Below are the lattice parameter c and density of 6 crystals of space group P6_3cm, each obtained from an r2SCAN calculation in the unnamed code.

```
crystal,c (Å),density (g/cm³)
Li8GeO6,10.67,2.7
YGaO3,11.62,5.6
LuGaO3,11.61,8.2
Li8SnO6,10.75,3.0
Li8TiO6,10.72,2.3
ScGaO3,11.51,5.0
```

Where the density is higher, the lattice parameter c is usually larger too. Li8GeO6 has a higher density than Li8TiO6 (2.7 g/cm³ against 2.3 g/cm³). Its lattice parameter c is nevertheless smaller: 10.67 Å against 10.72 Å. Of all entries, LuGaO3 shows the highest density (8.2 g/cm³) and Li8TiO6 the lowest density (2.3 g/cm³). Mean density: 6.3 g/cm³ for the 3 crystals that contain gallium, 2.7 g/cm³ for the rest.